For 6 crystals with the rutile structure, the lattice parameter c, density and volume per atom below were calculated with r2SCAN+SOC in the unnamed code.

| crystal | c (Å) | density (g/cm³) | volume per atom (Å³) |
|---|---|---|---|
| IrO2 | 3.1620 | 11.642 | 10.660 |
| Mo2N | 2.9148 | 9.221 | 12.361 |
| RuO2 | 3.1065 | 7.083 | 10.399 |
| SnO2 | 3.2005 | 6.903 | 12.084 |
| Ti2N | 3.0223 | 4.951 | 12.269 |
| Si2N | 2.9303 | 1.700 | 22.853 |

Where the lattice parameter c is larger, the volume per atom is mostly smaller. Compare SnO2 and RuO2: the lattice parameter c is 3.2005 Å against 3.1065 Å, the volume per atom 12.084 Å³ against 10.399 Å³, so SnO2 combines a larger lattice parameter c with a volume per atom that is larger. The lattice parameter c ranges from 2.9148 Å for Mo2N to 3.2005 Å for SnO2.